The table below lists the effective electron mass and density of 6 crystals of two elements, all calculated with AM05+U in VASP.

```
crystal,structure,electron mass (mₑ),density (g/cm³)
TiO2,P3_121,1.3,2.2
ZrO2,P3_121,0.8,2.7
HfO2,P3_121,0.6,4.8
BeSe,zinc blende,0.3,4.3
ZnSe,zinc blende,0.1,5.5
CdSe,zinc blende,0.1,5.6
```

Crystals with a higher density mostly have a smaller effective electron mass. The tendency does not hold everywhere. Compare HfO2 and BeSe: the density is 4.8 g/cm³ for HfO2 and 4.3 g/cm³ for BeSe, while the effective electron mass is 0.6 mₑ for HfO2 and 0.3 mₑ for BeSe, so the effective electron mass of HfO2 is larger. Replacing one element by heavier members of its group, TiO2 1.3 mₑ, ZrO2 0.8 mₑ, HfO2 0.6 mₑ, lowers the effective electron mass each time.